### Computed distance to the site's neighbours, change in volume per atom and density of states near the Fermi level for a set of point defects in crystals that contain hafnium

Using Quantum ESPRESSO at the PBE level, we calculated the distance to the site's neighbours, change in volume per atom and density of states near the Fermi level of 12 point defects in crystals that contain hafnium. The results are tabulated below.

```
crystal    crystal structure                                             defect  mean distance to neighbours (Å)  change in volume (%)  DOS within 0.4 eV of the Fermi level (states/eV per atom)
Zr2HfTiN4               Cmmm                                            6.25% C                            2.234                 0.415                                                      0.369
Hf3TiC4                 R-3m                          N-doped, cell of 32 atoms                            2.274                -0.385                                                      0.164
HfTi2N3                P-3m1                                            16.7% O                            2.282                 0.580                                                      0.413
Zr2Hf3C5                R-3m                         Nb-doped, cell of 30 atoms                            2.287                -0.846                                                      0.165
HfTiNbC3                P3m1                                           11.1% Zr                            2.302                 0.137                                                      0.265
ZrHf2TiN4               Cmmm                                              25% O                            2.321                 0.551                                                      0.386
Zr2Hf2WC5               R-3m                                              20% N                            2.324                -1.410                                                      0.263
HfTiC                    R3m  14.3% P, +0.5% biaxial strain in the (0001) plane                            2.422                 1.263                                                      0.629
Hf4N3                 I4/mmm                                             25% Bi                            2.570                11.677                                                      0.516
HfAl3                 I4/mmm                                           12.5% Zr                            2.909                 0.197                                                      0.276
Hf2CuSb3               P-4m2                         Pb-doped, cell of 24 atoms                            3.007                 2.791                                                      0.489
ZrHf                    R-3m                                           6.25% Sc                            3.206                -0.011                                                      1.493
```

Crystals with a larger change in volume per atom generally have a higher density of states near the Fermi level as well, although the trend is not without exceptions. HfTi2N3 with 16.7% O and ZrHf with 6.25% Sc go against this tendency. HfTi2N3 with 16.7% O has the larger change in volume per atom (0.580 % against -0.011 %), yet its density of states near the Fermi level is lower (0.413 states/eV per atom against 1.493 states/eV per atom). The highest density of states near the Fermi level in the table belongs to ZrHf with 6.25% Sc, at 1.493 states/eV per atom, and the lowest to N-doped Hf3TiC4, at 0.164 states/eV per atom.